This table reports calculated effective hole mass, mean nearest-neighbour distance and density for 13 crystals that contain chlorine. The calculations used PBEsol in ABINIT.

```
crystal                     hole mass (mₑ)  mean nearest-neighbour distance (Å)  density (g/cm³)
CsPbCl3 (cubic perovskite)           0.178                               3.0414              4.2
Ca3BiCl3 (Pm-3m)                     0.313                               2.9677              3.5
Ca3AsCl3 (Pm-3m)                     0.378                               2.8433              2.7
Ca3PCl3 (Pm-3m)                      0.410                               2.8096              2.4
CaBrCl (P2/m)                        2.046                               2.7685              2.9
AgCl (rock salt)                     0.632                               2.7240              5.9
CaCl2 (Pnnm)                         2.701                               2.7202              2.2
Ba2BiSbCl2O4 (Amm2)                  3.167                               2.4421              5.8
LiAgCl2 (R3m)                        1.899                               2.3994              3.4
LiNbCl6 (R-3)                        1.506                               2.3804              2.8
K3Mo2ClO7 (P6_3/mmc)                 8.492                               2.1175              3.2
LuCuNCl (P3m1)                       1.837                               2.0921              7.2
KClO3 (P2_1/m)                       6.029                               1.7550              2.3
```

In most cases, the effective hole mass is smaller where the mean nearest-neighbour distance is larger. Comparing Ba2BiSbCl2O4 with LuCuNCl gives a counterexample. The mean nearest-neighbour distance of Ba2BiSbCl2O4 (2.4421 Å) exceeds that of LuCuNCl (2.0921 Å), while the effective hole mass of Ba2BiSbCl2O4 (3.167 mₑ) is larger than that of LuCuNCl (1.837 mₑ). The calculations say nothing about whether all of these crystals can be made, and some of them exist only on paper.